Below are the calculated formation energies of 8 crystals of space group Pmn2_1. The calculations used PBE as implemented in ABINIT 10.8.3. The mean atomic mass depends only on the formula of a crystal and is therefore not part of the calculated results.

| crystal | formation energy (eV/atom) | mean atomic mass (u) |
|---|---|---|
| BaMgF4 | -3.49 | 39.60 |
| InNi2Bi | -0.01 | 110.30 |
| MgZnO2 | -2.01 | 30.42 |
| FeCoB2 | -0.36 | 34.10 |
| VW2N3 | -0.52 | 76.77 |
| SrMgF4 | -3.57 | 31.32 |
| TiIrSi2 | -0.58 | 74.06 |
| ZnGeO2 | -1.12 | 42.50 |

The highest formation energy in the table belongs to InNi2Bi (-0.01 eV/atom), the lowest to SrMgF4 (-3.57 eV/atom). Crystals with a higher mean atomic mass tend to have a higher formation energy as well, though not in every case. The comparison of TiIrSi2 with FeCoB2 runs against the tendency: the mean atomic mass of TiIrSi2 is higher (74.06 u against 34.10 u), whereas its formation energy is lower (-0.58 eV/atom against -0.36 eV/atom). Averaged over the 3 crystals that contain magnesium, the formation energy is -3.02 eV/atom, while the remaining crystals average -0.52 eV/atom.